### Crystals that contain phosphorus, calculated formation energy, bulk modulus and longitudinal speed of sound

Listed are 11 crystals that contain phosphorus with their formation energy, bulk modulus and longitudinal speed of sound, as calculated with PET-OMAD-S in UPET.

| crystal | formation energy (eV/atom) | bulk modulus (GPa) | longitudinal speed of sound (km/s) |
|---|---|---|---|
| InB3P4 (I-42m) | -0.10 | 129 | 7.82 |
| AlGaPN (P222_1) | -0.53 | 118 | 7.20 |
| GaMo6P (Pm-3) | -0.24 | 247 | 6.53 |
| Al4SbAs2P (Pmm2) | -0.37 | 66 | 5.56 |
| Ca2PBr (R-3m) | -1.64 | 36 | 4.71 |
| Ga4SbAs2P (P-42m) | -0.26 | 62 | 4.65 |
| Al2In2SbAs2P (Amm2) | -0.23 | 58 | 4.53 |
| GaIn5As2P4 (P1) | -0.22 | 62 | 4.50 |
| In5As2P2N (R3m) | -0.04 | 65 | 4.32 |
| NaSrP (half-Heusler) | -0.79 | 29 | 4.10 |
| AlIn4BBi4P2 (C222) | 0.17 | 49 | 3.35 |

Of the crystals listed, GaMo6P has the highest bulk modulus (247 GPa) and NaSrP the lowest bulk modulus (29 GPa). Where the bulk modulus is higher, the longitudinal speed of sound is mostly higher as well. One exception is In5As2P2N compared with Ca2PBr: its bulk modulus is higher (65 GPa against 36 GPa), but its longitudinal speed of sound is lower (4.32 km/s against 4.71 km/s). The 4 crystals that contain gallium have a mean bulk modulus of 122 GPa, the others one of 62 GPa.